The following table reports calculated surface energy and minimum direct gap for 18 films with (11-20) faces, obtained with PBEsol in VASP 6.6.1.

| crystal | crystal structure | film | surface energy (J/m²) | minimum direct gap (eV) |
|---|---|---|---|---|
| InN(11-20) | wurtzite | 8.8 Å | 1.5 | 0.5 |
| ScZnAlO4(11-20) | R3m | 4.8 Å | 1.4 | 2.9 |
| ScInO3(11-20) | P3m1 | 11.8 Å | 1.3 | 2.2 |
| ScZnGaO4(11-20) | R3m | 6.5 Å | 1.1 | 2.8 |
| In2CS(11-20) | R3m | 5.7 Å | 0.9 | 0.5 |
| Al2GaP2N(11-20) | P3m1 | 5.5 Å | 0.8 | 0.7 |
| Li4CuAuSb2(11-20) | R3m | 11.3 Å | 0.6 | 0.3 |
| Li4NCl(11-20) | R-3m | 5.4 Å | 0.6 | 1.5 |
| Ga5SbAs4(11-20) | R3m | 4.1 Å | 0.5 | 1.6 |
| CaGaAgSb2(11-20) | P3m1 | 4.5 Å | 0.4 | 1.2 |
| Zn3BeSeS3(11-20) | P3m1 | 5.6 Å | 0.4 | 2.6 |
| MgHg2S3(11-20) | P3m1 | 8.2 Å | 0.3 | 1.3 |
| BaCaF4(11-20) | R-3m | 4.1 Å | 0.3 | 5.9 |
| Zn4TeS3(11-20) | P3m1 | 7.8 Å | 0.3 | 2.0 |
| GeSnTe2(11-20) | C2/m | 8.6 Å | 0.3 | 0.5 |
| MgCd4Te2Se3(11-20) | R3m | 8.8 Å | 0.3 | 1.5 |
| Cd5Te2SeS2(11-20) | R3m | 4.3 Å | 0.2 | 2.0 |
| CdPb3S4(11-20) | R-3m | 4.1 Å | 0.2 | 2.1 |

The surface energy does not follow the minimum direct gap in any clear way across the table.